## A computational survey of Poisson's ratio, mean nearest-neighbour distance and shear modulus in crystals of space group Pmm2

Using SevenNet 0.13.0 at the SevenNet-l3i5 level, we have calculated the Poisson's ratio, mean nearest-neighbour distance and shear modulus of 7 crystals of space group Pmm2. The results are collected in the table below.

| crystal | Poisson's ratio | mean nearest-neighbour distance (Å) | shear modulus (GPa) |
|---|---|---|---|
| Au3Pd3Sn2 | 0.44 | 2.835 | 14 |
| Cu3Pd3Sn2 | 0.41 | 2.697 | 24 |
| Ag3Pd3Sn2 | 0.40 | 2.831 | 24 |
| ZrTiW2Si4 | 0.34 | 2.594 | 46 |
| Ge7Pb | 0.34 | 2.531 | 20 |
| Ti2TaWSi4 | 0.32 | 2.608 | 63 |
| SrZr2PbO6 | 0.31 | 2.170 | 51 |

In broad terms, the Poisson's ratio tends to be higher where the mean nearest-neighbour distance is larger. Comparing Ti2TaWSi4 with Ge7Pb illustrates a departure from the trend. With a mean nearest-neighbour distance of 2.608 Å against 2.531 Å, Ti2TaWSi4 might be expected to follow the pattern, yet its Poisson's ratio of 0.32 is lower than the 0.34 found for Ge7Pb. Along the series Cu3Pd3Sn2 0.41, Ag3Pd3Sn2 0.40, Au3Pd3Sn2 0.44, in which a single element is replaced by the one below it in its group, the Poisson's ratio does not change monotonically. The highest Poisson's ratio in the table belongs to Au3Pd3Sn2 (0.44), and the lowest to SrZr2PbO6 (0.31).

Calculations of this sort leave open whether every crystal here can be made, and some remain purely theoretical.